Calculations with PBEsol in the unnamed plane-wave code gave the mean nearest-neighbour distance and surface energy of 9 films with (001) faces that contain boron, which are collected in the table.

| crystal | crystal structure | film | mean nearest-neighbour distance (Å) | surface energy (J/m²) |
|---|---|---|---|---|
| ThRu2B2(001) | Fddd | 5.0 Å | 2.15 | 2.4 |
| NbB(001) | Cmcm | 7.9 Å | 2.06 | 3.6 |
| CrB(001) | Cmcm | 15.9 Å | 1.94 | 4.3 |
| Co3B(001) | Pnma | 4.3 Å | 1.94 | 3.0 |
| Fe2MoB4(001) | Immm | 6.2 Å | 1.94 | 2.8 |
| NiB(001) | Cmcm | 7.4 Å | 1.92 | 2.8 |
| CoB(001) | Pnma | 7.8 Å | 1.90 | 3.6 |
| LaNiBN(001) | P4/nmm | 14.7 Å | 1.89 | 1.0 |
| ThB12(001) | Fm-3m | 7.6 Å | 1.76 | 3.8 |

The values of the surface energy and of the mean nearest-neighbour distance appear unrelated in this table. Of all entries, CrB(001) has the highest surface energy (4.3 J/m²) and LaNiBN(001) the lowest (1.0 J/m²).